The table below lists the volume per atom, elastic constant C44 and Grüneisen parameter of 8 crystals that contain arsenic. All values were calculated with PBEsol in VASP.

```
crystal                volume per atom (Å³)  C44 (GPa)  Grüneisen parameter at 300 K
NiAsS (P2_13)                        14.723      57.84                           1.4
Al3As2N (I-4m2)                      17.695      52.92                           0.7
Ga3As2N (I-4m2)                      18.333      58.58                           1.0
Ga2BSbAs2 (I-4m2)                    21.126      49.90                           0.6
GaAs (zinc blende)                   22.677      55.18                           0.8
CaAuAs (half-Heusler)                22.755      18.71                           2.3
Ga3InAs4 (P-43m)                     23.992      46.76                           0.7
AlInAs2 (R3m)                        25.452      28.12                           0.6
```

The elastic constant C44 ranges from 18.71 GPa for CaAuAs to 58.58 GPa for Ga3As2N. In general, the elastic constant C44 tends to be lower where the volume per atom is larger. This is a tendency, not a strict rule. The trend does not hold everywhere. Compared with NiAsS, Ga3As2N has a larger volume per atom (18.333 Å³ against 14.723 Å³), but its elastic constant C44 is higher (58.58 GPa against 57.84 GPa). The volume per atom of GaAs (22.677 Å³) is close to that of CaAuAs (22.755 Å³). Their elastic constant C44, however, differs clearly, with 55.18 GPa for GaAs against 18.71 GPa for CaAuAs. If only the 4 crystals that contain gallium are considered, a mean elastic constant C44 of 52.60 GPa is obtained, compared with 39.40 GPa for the remaining crystals.